### Computed longitudinal speed of sound, minimum optical phonon frequency, Young's modulus and band gap for a set of crystals that contain zinc

For 11 crystals that contain zinc, the longitudinal speed of sound, minimum optical phonon frequency, Young's modulus and band gap were determined by calculation. The method was PBEsol and the code was VASP.

| crystal | longitudinal speed of sound (km/s) | min. optical phonon at Γ (cm⁻¹) | Young's modulus (GPa) | band gap (eV) |
|---|---|---|---|---|
| ZnCdHgTe3 (Imm2) | 3.2 | 26 | 43.9 | 0.213 |
| HgZnTe2 (P6_3mc) | 3.1 | 19 | 45.3 | 0.000 |
| MgZn (P4/mmm) | 4.3 | 211 | 46.8 | 0.000 |
| Mg2ZnCdS4 (Cm) | 5.2 | 55 | 54.4 | 2.080 |
| Zn5Te4Se (R3m) | 3.9 | 29 | 63.8 | 0.678 |
| Zn3SeS2 (I-4m2) | 5.0 | 67 | 84.1 | 1.700 |
| Zn3SeS2 (Imm2) | 5.0 | 77 | 84.5 | 1.707 |
| Zn2FeH6 (Fm-3m) | 5.3 | -409 | 93.5 | 2.032 |
| ZnNiAu2 (P4/mmm) | 4.0 | 71 | 141.7 | 0.000 |
| ZnCO3 (R-3c) | 6.8 | 150 | 145.5 | 3.608 |
| Zn2InPN4 (I-4) | 6.9 | 149 | 217.6 | 1.444 |

Averaged over the 3 crystals that contain tellurium, the band gap is 0.297 eV. For the other crystals the mean is 1.571 eV. On the whole, the data show a positive tendency, with a higher longitudinal speed of sound mostly found alongside a larger band gap. Comparing Mg2ZnCdS4 with Zn2InPN4 illustrates a departure from the trend. With a band gap of 2.080 eV against 1.444 eV, Mg2ZnCdS4 might be expected to follow the pattern, yet its longitudinal speed of sound of 5.2 km/s is lower than the 6.9 km/s found for Zn2InPN4. Another deviation concerns ZnCdHgTe3 and MgZn. Although the band gap of ZnCdHgTe3 is larger (0.213 eV versus 0.000 eV), its longitudinal speed of sound is lower (3.2 km/s versus 4.3 km/s).

Negative entries in the phonon frequency table denote imaginary frequencies, indicating that the structure is not stable in this form.